# Table of change in volume per atom, distance to the site's neighbours and substitution energy for point defects in crystals that contain sulfur

This table holds 9 point defects in crystals that contain sulfur. Each row gives the change in volume per atom, distance to the site's neighbours and substitution energy, calculated with r2SCAN+rVV10 in the unnamed plane-wave code.

| crystal | crystal structure | defect | change in volume (%) | mean distance to neighbours (Å) | substitution energy (eV) |
|---|---|---|---|---|---|
| HfS2 | CdI2 type | Li-doped, cell of 27 atoms | -3.22 | 2.605 | 6.211 |
| SnS2 | CdI2 type | Se-doped, cell of 27 atoms | -0.71 | 2.546 | 2.583 |
| GaS | P6_3/mmc | Si-doped, cell of 32 atoms | -0.71 | 2.258 | 1.969 |
| W2SeS3 | P3m1 | Fe-doped, +1% biaxial strain in the (0001) plane, cell of 24 atoms | -0.64 | 2.382 | 3.014 |
| W2Mo2TeS7 | P3m1 | P-doped, cell of 36 atoms | -0.60 | 2.414 | 1.779 |
| WMoS4 | P-3m1 | P-doped, cell of 48 atoms | -0.46 | 2.410 | 1.950 |
| Ga2In2Se3S | P3m1 | Ge-doped, +1% biaxial strain in the (0001) plane, cell of 32 atoms | -0.02 | 2.594 | 1.657 |
| TaMoS4 | P-6m2 | Nb-doped, cell of 24 atoms | 1.24 | 2.457 | -0.809 |
| CdS | zinc blende | Ca-doped, cell of 32 atoms | 1.29 | 2.676 | -2.561 |

At the top of the change in volume per atom scale stands Ca-doped CdS, with 1.29 %. At the bottom stands Li-doped HfS2, with -3.22 %. The table shows a trend. The change in volume per atom is usually smaller in crystals whose substitution energy is higher. An exception is Fe-doped W2SeS3 against Si-doped GaS. Its substitution energy is higher (3.014 eV against 1.969 eV), yet its change in volume per atom is larger (-0.64 % against -0.71 %). All defects here are neutral, and we take their energies for atoms exchanged with the pure elements.